Mean nearest-neighbour distance, surface energy and density of states near the Fermi level in films with (010) faces

The table lists the mean nearest-neighbour distance, surface energy and density of states near the Fermi level of 8 films with (010) faces. All values were calculated with LDA in Quantum ESPRESSO.

| crystal | crystal structure | film | mean nearest-neighbour distance (Å) | surface energy (J/m²) | DOS within 0.2 eV of the Fermi level (states/eV per atom) |
|---|---|---|---|---|---|
| ZnAg3(010) | C2/m | 8.5 Å | 2.63 | 1.4 | 0.318 |
| TiMo(010) | Cmmm | 18.4 Å | 2.61 | 2.5 | 1.107 |
| WMo4(010) | Fmmm | 4.4 Å | 2.54 | 3.2 | 0.987 |
| Mn3SeS2(010) | Immm | 7.3 Å | 2.32 | 0.6 | 0.892 |
| TiVCo2Si2(010) | P2_1/m | 7.2 Å | 2.27 | 3.2 | 1.107 |
| HfTiN2(010) | C2/m | 6.1 Å | 2.04 | 3.3 | 0.451 |
| Ta2NbN3(010) | Ima2 | 4.5 Å | 1.99 | 3.8 | 0.879 |
| FeNiB2(010) | Amm2 | 5.6 Å | 1.89 | 3.5 | 0.590 |

The highest surface energy belongs to Ta2NbN3(010), at 3.8 J/m². The lowest surface energy belongs to Mn3SeS2(010), at 0.6 J/m². The mean nearest-neighbour distance and the surface energy tend to move in opposite directions. A larger mean nearest-neighbour distance usually comes with a lower surface energy. Compare TiMo(010) and Mn3SeS2(010). The mean nearest-neighbour distance of TiMo(010) is larger: 2.61 Å against 2.32 Å. But its surface energy is higher: 2.5 J/m² against 0.6 J/m².